**Calculated Fermi velocity and lattice parameter a of crystals of space group P4/mmm**

Using SIESTA 5.4.2, the Fermi velocity and lattice parameter a of 9 crystals of space group P4/mmm were calculated with optB88-vdW. The results are tabulated below. The mean atomic mass was obtained from the formula, not from the calculations.

<table>
<tr><th>crystal</th><th>mean atomic mass (u)</th><th>mean Fermi velocity (×10⁵ m/s)</th><th>a (Å)</th></tr>
<tr><td>Zr2TeN</td><td>81</td><td>5.74</td><td>3.8313</td></tr>
<tr><td>Zr2SeN</td><td>69</td><td>7.03</td><td>3.6291</td></tr>
<tr><td>FeCo2Ni</td><td>58</td><td>3.28</td><td>3.5207</td></tr>
<tr><td>MnCo2Ni</td><td>58</td><td>2.17</td><td>3.5110</td></tr>
<tr><td>NaPb</td><td>115</td><td>10.08</td><td>3.4418</td></tr>
<tr><td>NaAs</td><td>49</td><td>10.31</td><td>3.0414</td></tr>
<tr><td>TaGa</td><td>125</td><td>6.16</td><td>2.8424</td></tr>
<tr><td>PtRh</td><td>149</td><td>3.69</td><td>2.7681</td></tr>
<tr><td>FePt</td><td>125</td><td>4.96</td><td>2.7386</td></tr>
</table>

The Fermi velocity ranges from 2.17 ×10⁵ m/s for MnCo2Ni to 10.31 ×10⁵ m/s for NaAs. No consistent tendency links the mean atomic mass to the Fermi velocity among the listed crystals.